### Computed band gap on the k-point mesh and maximum atomic spin moment for crystals of space group R3

Using r2SCAN in VASP, we calculated the band gap on the k-point mesh and maximum atomic spin moment of 6 crystals of space group R3, and the results are listed below. The geometries come from an earlier relaxation with PBE+U. Zero stands for any gap under 0.1 eV. The column for mean atomic mass is taken from the formula of each crystal, not from the calculations. Not every crystal here is necessarily makeable, and these calculations cannot settle that. Some exist only on paper.

```
crystal	mean atomic mass (u)	gap on the k-point mesh (eV)	max. spin moment of an atom (μB)
Mn3PO4F3	29	3.0	4.6
Mn3AsO4F3	33	2.2	4.5
AlFe3B6O15	20	1.5	4.2
GaFe2AsO6	35	1.0	4.0
Cr2BiSbO6	53	1.4	2.9
ScCo2BiO6	47	0.0	2.8
```

Crystals with a larger band gap on the k-point mesh tend to have a larger maximum atomic spin moment as well, though there are exceptions. Counterexample: Cr2BiSbO6, band gap on the k-point mesh 1.4 eV, maximum atomic spin moment 2.9 μB, against GaFe2AsO6, band gap on the k-point mesh 1.0 eV, maximum atomic spin moment 4.0 μB. The band gap on the k-point mesh is larger for Cr2BiSbO6, the maximum atomic spin moment smaller. For maximum atomic spin moment, the extremes are Mn3PO4F3 (4.6 μB), with the largest value, and ScCo2BiO6 (2.8 μB), with the smallest value.